Below you'll find minimum optical phonon frequency, formation energy and lattice parameter a for 6 crystals of space group Pn-3m. These are calculated values. I used VASP 6.6.1 with PBEsol.

| crystal | min. optical phonon at Γ (cm⁻¹) | formation energy (eV/atom) | a (Å) |
|---|---|---|---|
| Hg3P2 | -50.5 | 0.416 | 6.2386 |
| Mg3As2 | -48.4 | -0.441 | 6.1634 |
| Cu3Sb2 | -46.4 | 0.285 | 5.8954 |
| Mg3P2 | -40.6 | -0.472 | 5.9823 |
| Ag2O | 43.8 | -0.076 | 4.7036 |
| Cu2O | 64.6 | -0.409 | 4.2321 |

For minimum optical phonon frequency, Cu2O is at the top with 64.6 cm⁻¹. Hg3P2 is at the bottom with -50.5 cm⁻¹. There is a rough inverse trend. A higher minimum optical phonon frequency mostly comes with a smaller lattice parameter a. It doesn't hold for every pair. Mg3P2 has a minimum optical phonon frequency of -40.6 cm⁻¹ and Cu3Sb2 one of -46.4 cm⁻¹. Still, the lattice parameter a of Mg3P2 (5.9823 Å) is larger than that of Cu3Sb2 (5.8954 Å). In the phonon table, a negative frequency stands for an imaginary one. It means the structure is not stable in this form.